**Computed values of change in volume per atom and distance to the site's neighbours for point defects in crystals that contain indium**

Calculated values of change in volume per atom and distance to the site's neighbours are given below for 19 point defects in crystals that contain indium. All were obtained with HSE06 using the unnamed code.

\begin{tabular}{lrrrr}
\hline
crystal & crystal structure & defect & change in volume (\%) & mean distance to neighbours (Å) \\
\hline
In2SnBi2 & C2/m & 25\% Al & 0.6 & 3.3849 \\
Sc9ZrIn2 & P4/mmm & 5.56\% Hf & -0.5 & 3.1785 \\
InTe & rock salt & Bi-doped, cell of 32 atoms & 1.3 & 3.1427 \\
In7Sb2As5 & C2/m & Sn-doped, cell of 28 atoms & 0.2 & 3.0418 \\
In2Ag & I4/mcm & 25\% Cd & 2.3 & 3.0246 \\
GaInTe2 & I4/mcm & Mg-doped, cell of 32 atoms & -2.3 & 2.7935 \\
InP & rock salt & Mg-doped, cell of 32 atoms & -0.4 & 2.7535 \\
InNi & CsCl type & Sn-doped, cell of 32 atoms & 0.1 & 2.6465 \\
Ga2In5As5P2 & R3m & S-doped, cell of 42 atoms & 0.7 & 2.6071 \\
Sc3InN2 & P6\_3/mmc & 25\% P & 8.6 & 2.5099 \\
In2Ag2Se3S & C2 & Ge-doped, cell of 32 atoms & -0.5 & 2.4924 \\
InHgPSe & R3m & 25\% Ga & -2.9 & 2.4479 \\
In2S3 & R-3c & Si-doped, cell of 30 atoms & -1.6 & 2.4091 \\
In7As4P3 & R3 & O-doped, cell of 28 atoms & -2.6 & 2.2971 \\
Sc3InN & Pm-3m & C-doped, cell of 40 atoms & 0.7 & 2.2389 \\
In2Si2O7 & C2/m & Ag-doped, cell of 33 atoms & -0.1 & 2.1793 \\
In2Ge2O7 & C2/m & Bi-doped, cell of 33 atoms & 2.5 & 2.0655 \\
InCuO2 & R-3m & 3.12\% S & 1.7 & 2.0120 \\
InN & wurtzite & Cr-doped, cell of 48 atoms & -1.0 & 1.9002 \\
\hline
\end{tabular}

The values in the table give no indication of a clear link between the change in volume per atom and the distance to the site's neighbours. A mean change in volume per atom of 2.9 % is found for the 3 crystals that contain scandium, compared with -0.1 % for the remainder. Among the crystals listed, Sc3InN2 with 25% P has the largest change in volume per atom, at 8.6 %, and InHgPSe with 25% Ga the smallest, at -2.9 %.